In this example, UPET 0.3.1 and PET-OMat-S were used to calculate the surface energy and mean nearest-neighbour distance for 7 films with (001) faces, and the results are collected in the table below.

```
crystal,crystal structure,film,surface energy (J/m²),mean nearest-neighbour distance (Å)
HfTi4N5(001),I4/m,4.3 Å,1.19,2.090
LaLuO3(001),Pnma,5.8 Å,1.12,2.177
HfC(001),rock salt,20.9 Å,1.72,2.291
Ni3Sn2Sb2(001),C2/m,10.4 Å,0.63,2.542
BaSi2(001),P4_332,8.3 Å,0.51,2.685
CdSb(001),Pbca,13.1 Å,0.23,2.829
In(001),I4/mmm,15.7 Å,0.36,3.340
```

Looking down the column, HfC(001) has the highest surface energy in the table (1.72 J/m²), while CdSb(001) has the lowest (0.23 J/m²). Next, compare surface energy and mean nearest-neighbour distance. In this table, a higher surface energy usually goes along with a smaller mean nearest-neighbour distance. Exceptions do occur, such as HfC(001) compared with HfTi4N5(001). With 1.72 J/m² against 1.19 J/m², HfC(001) has the higher surface energy, but its mean nearest-neighbour distance (2.291 Å) is larger than that of HfTi4N5(001) (2.090 Å).